For 10 crystals that contain lead, we calculated the volume per atom and density using PBEsol as implemented in VASP 6.6.1, and the results are collected here.

\begin{tabular}{lrr}
\hline
crystal & volume per atom (Å³) & density (g/cm³) \\
\hline
PbTeI6 (Cm) & 37.5 & 6.06 \\
PbF2 (CdI2 type) & 19.2 & 7.07 \\
PbTe2 (Imm2) & 34.7 & 7.38 \\
PbZrO3 (Amm2) & 14.5 & 7.96 \\
MgPbO2 (P4/mmm) & 13.2 & 8.32 \\
PbSe (P4/nmm) & 27.5 & 8.63 \\
PbO (Pbcm) & 19.2 & 9.63 \\
LiPb2N3 (P-3m1) & 13.3 & 9.66 \\
Pb2H (CdI2 type) & 21.1 & 10.91 \\
PtPb (NiAs type) & 22.1 & 15.12 \\
\hline
\end{tabular}

The density ranges from 6.06 g/cm³ for PbTeI6 to 15.12 g/cm³ for PtPb. Here the density and the volume per atom appear largely unrelated. We obtain the density as mean atomic mass over volume per atom, in u/Å³, and convert to g/cm³ with a factor of 1.6605.